Films with (100) faces and their calculated mean nearest-neighbour distance and work function

For 13 films with (100) faces, the mean nearest-neighbour distance and work function were obtained from PBEsol calculations in VASP 6.6.1 and are collected in the following table.

| crystal | crystal structure | film | mean nearest-neighbour distance (Å) | work function (eV) |
|---|---|---|---|---|
| RhRu5(100) | C2/m | 19.6 Å | 2.6121 | 5.27 |
| Fe3Co(100) | Pmma | 7.9 Å | 2.3924 | 4.95 |
| ZrSiTe(100) | P4/nmm | 5.5 Å | 2.7274 | 4.51 |
| TaWO4(100) | – | 10 Å, O at the surface | 1.9694 | 4.31 |
| HfTiN(100) | Cmmm | 3.5 Å | 2.0914 | 3.83 |
| InAu3(100) | I4/mmm | 6.2 Å | 2.8673 | 4.74 |
| TiAl(100) | P4/nmm | 9.8 Å | 2.7104 | 3.55 |
| Al2Ga3Sb4P(100) | Imm2 | 6.4 Å | 2.5668 | 4.67 |
| HfTa4C5(100) | C2/m | 4.6 Å | 2.0429 | 4.52 |
| TiSi(100) | Cmmm | 9.1 Å | 2.6202 | 3.95 |
| Al5Ni(100) | C2/m | 6.7 Å | 2.6442 | 4.14 |
| IrO2(100) | rutile | 9.0 Å | 1.9513 | 6.32 |
| YNi2P2(100) | I4/mmm | 3.8 Å | 2.2982 | 4.03 |

Within this set, the mean nearest-neighbour distance and the work function appear to be unrelated.